The ionisation energy, electron affinity and minimum direct gap below were calculated for 11 films that contain indium with PBE0@PBE, using GPAW. Structures come from an earlier relaxation with PBEsol.

```
crystal           crystal structure                   film  ionisation energy (eV)  electron affinity (eV)  minimum direct gap (eV)
In2Si2O7(110)                  C2/m                 15.6 Å                    9.06                    4.15                     5.10
GaInO3(0001)                    R-3                 14.1 Å                    7.85                    3.79                     4.06
Al3In2As5(100)                 Imm2                  4.1 Å                    6.19                    3.11                     3.08
InP(110)                          –  8 Å, P at the surface                    5.97                    3.33                     2.65
GaIn2AsP2(100)                 Imm2                  8.2 Å                    5.84                    3.33                     2.56
GaInP2(110)                  Pmn2_1                 10.7 Å                    5.38                    2.98                     2.54
In2S3(0001)                    R-3c                 11.7 Å                    7.77                    5.39                     2.39
InBSbP(11-20)                  P3m1                  7.8 Å                    5.34                    3.37                     2.20
GaInN2(010)                  Pmc2_1                 17.5 Å                    6.25                    4.16                     2.09
Al2InAsP2(11-20)               P3m1                  6.0 Å                    6.25                    4.41                     1.99
YIn2N3(010)                    Immm                  7.2 Å                    5.01                    3.08                     1.93
```

- Of all entries, In2S3(0001) has the largest electron affinity (5.39 eV) and GaInP2(110) the smallest electron affinity (2.98 eV).
- On the whole, the electron affinity is larger where the ionisation energy is higher.
- Al3In2As5(100) and InBSbP(11-20) are an exception. With 6.19 eV against 5.34 eV, Al3In2As5(100) has the higher ionisation energy, yet its electron affinity of 3.11 eV is smaller than the 3.37 eV of InBSbP(11-20).
- Likewise, GaInO3(0001) has a higher ionisation energy than Al2InAsP2(11-20) (7.85 eV against 6.25 eV), yet its electron affinity is smaller, at 3.79 eV against 4.41 eV.
- The ionisation energy of Al3In2As5(100) and of GaInN2(010) is almost equal, 6.19 eV and 6.25 eV, yet the electron affinity differs clearly, 3.11 eV against 4.16 eV.